Computed values of the band gaps are given for 10 crystals that contain magnesium. We used r2SCAN0 within VASP 6.6.1. All structures had been relaxed with PBEsol before these calculations. We list the mean atomic mass for reference. It derives from the formula, not from the calculations.

```
crystal                    mean atomic mass (u)  band gap (eV)
CaMg2Bi2 (P-3m1)                            101          2.013
Mg3As2 (P-3m1)                               45          2.473
MgCr2Se4 (spinel)                            63          2.501
KMgAs (P4/nmm)                               46          3.033
MgSnO3 (cubic perovskite)                    38          3.712
MgCoO2 (Pmc2_1)                              29          4.068
BaMgTi2O6 (R3m)                              35          5.088
MgO (zinc blende)                            20          6.396
MgWO4 (Cmcm)                                 45          7.231
MgF2 (P3_121)                                21          9.787
```

In most cases, the crystals with a larger band gap have a lower mean atomic mass. MgWO4 and MgCoO2 form an exception. MgWO4 leads in band gap, with 7.231 eV against 4.068 eV. Its mean atomic mass is higher nonetheless, with 45 u against 29 u. The band gap reaches its maximum of 9.787 eV for MgF2. Its minimum, 2.013 eV, belongs to CaMg2Bi2.